# Volume per atom, minimum optical phonon frequency and transverse speed of sound of crystals that contain cadmium

Collected here are 8 crystals that contain cadmium together with their volume per atom, minimum optical phonon frequency and transverse speed of sound, as calculated in MACE 0.3.16 with MACE-MPA-0.

```
crystal       structure  volume per atom (Å³)  min. optical phonon at Γ (cm⁻¹)  transverse speed of sound (km/s)
CdAl2O4            Pnma                10.831                          −157.15                               3.3
MgZn2Cd2O5         C2/m                11.514                            30.57                               2.9
ZnGa2In2CdO8         Pm                12.745                            66.12                               2.7
MgCd2Co3O6         P3m1                13.669                            25.83                               2.2
Ga2CdO4             I-4                15.074                            95.01                               2.4
CdO            wurtzite                17.035                            55.08                               1.7
Mg2Cd4Se3S3        P3m1                27.235                            24.16                               1.9
MgCd4Te5           Imm2                36.391                            27.42                               1.5
```

In this table, the volume per atom and the minimum optical phonon frequency show no clear relation to each other.

Looking at the phonon table, we read any negative frequency as an imaginary one, since that is how imaginary frequencies are recorded here, and conclude that the structure is not stable in this form.